This table gives calculated values of the lattice parameter a and density for 9 crystals of space group P6/mmm that contain gallium, obtained with PBE in GPAW. The mean atomic mass is not a calculated result. It follows directly from the chemical formula.

| crystal | a (Å) | density (g/cm³) | mean atomic mass (u) |
|---|---|---|---|
| TaGa2 | 4.556 | 10.76 | 107 |
| LaYGa4Rh6 | 5.663 | 8.80 | 94 |
| LaGa3Pd2 | 5.502 | 8.23 | 93 |
| VGa2 | 4.411 | 7.06 | 63 |
| TiGa2 | 4.361 | 6.45 | 62 |
| LaGa2 | 4.347 | 6.34 | 93 |
| YGa5 | 5.575 | 5.96 | 73 |
| YGa2 | 4.234 | 5.95 | 76 |
| CaGa2 | 4.340 | 4.24 | 60 |

- Sorted by lattice parameter a, the crystals fall roughly into the same order by density. A larger lattice parameter a usually comes with a higher density.
- YGa5 and VGa2 run against this tendency. Although the lattice parameter a of YGa5 is larger, 5.575 Å as against 4.411 Å, its density (5.96 g/cm³) is lower than that of VGa2 (7.06 g/cm³).
- The 3 crystals that contain lanthanum have a mean lattice parameter a of 5.171 Å. For the others the mean is 4.579 Å.